Below are transverse speed of sound, shear modulus and minimum optical phonon frequency of 8 crystals that contain indium, all computed with LDA using GPAW.

\begin{tabular}{lrrrr}
\hline
crystal & structure & transverse speed of sound (km/s) & shear modulus (GPa) & min. optical phonon at Γ (cm⁻¹) \\
\hline
InB3P4 & I-42m & 4.952 & 99 & 148.46 \\
AlIn2As2P & Cm & 2.645 & 34 & 60.01 \\
GaInAs2 & P-4m2 & 2.454 & 34 & 59.01 \\
In3As2P & C2 & 2.328 & 30 & 53.51 \\
GaIn2SbAs2 & I-4m2 & 2.198 & 28 & 40.44 \\
AlGaIn2Sb4 & P-42m & 2.186 & 26 & 38.86 \\
In3SbAs2 & I-4m2 & 2.099 & 26 & 40.96 \\
Ta3InC & Pm-3m & 1.208 & 21 & 118.98 \\
\hline
\end{tabular}

Where the transverse speed of sound is higher, the shear modulus is usually higher too. For the 3 entries that contain phosphorus, the mean transverse speed of sound comes to 3.308 km/s, compared with 2.029 km/s for the rest. Values of transverse speed of sound run from 1.208 km/s (Ta3InC) up to 4.952 km/s (InB3P4).